For each of 10 point defects in crystals that contain zirconium, the table gives the density of states near the Fermi level, distance to the site's neighbours and change in volume per atom as calculated with PBE in Quantum ESPRESSO 7.5.

| crystal | crystal structure | defect | DOS within 0.4 eV of the Fermi level (states/eV per atom) | mean distance to neighbours (Å) | change in volume (%) |
|---|---|---|---|---|---|
| Zr2CN | R-3m | 25% B | 0.257 | 2.3486 | 1.4 |
| ZrHfS3O | Amm2 | F-doped, cell of 24 atoms | 0.129 | 2.3602 | 1.4 |
| Zr4CN3 | R-3m | 8.33% S | 0.291 | 2.5085 | 2.9 |
| Zr2HfCN2 | Imm2 | 10% Cl | 0.286 | 2.5467 | 3.3 |
| ZrHfTi2Si8 | Cm | Ta-doped, cell of 24 atoms | 0.323 | 2.7104 | 0.5 |
| ZrHfGe2S2 | P4mm | Br-doped, cell of 24 atoms | 0.253 | 2.8479 | 1.8 |
| ZrAs2 | Pnma | 12.5% Ge | 0.259 | 2.8725 | −0.3 |
| ZrTe | WC type | 5.56% Ti | 0.319 | 2.8787 | −0.6 |
| ZrHf | R-3m | 25% Sc | 1.510 | 3.1906 | 0.4 |
| Zr | Cmcm | 3.12% Ca, −1.5% biaxial strain in the (10-10) plane | 1.111 | 3.2499 | 0.5 |

Crystals with a larger distance to the site's neighbours tend to have a higher density of states near the Fermi level. An exception is Br-doped ZrHfGe2S2: its distance to the site's neighbours is larger than that of Zr4CN3 with 8.33% S (2.8479 Å against 2.5085 Å), yet its density of states near the Fermi level is lower (0.253 states/eV per atom against 0.291 states/eV per atom). The tendency also fails for ZrAs2 with 12.5% Ge relative to Ta-doped ZrHfTi2Si8. With a larger distance to the site's neighbours (2.8725 Å against 2.7104 Å), ZrAs2 with 12.5% Ge has a density of states near the Fermi level of 0.259 states/eV per atom, which is lower than the 0.323 states/eV per atom of Ta-doped ZrHfTi2Si8.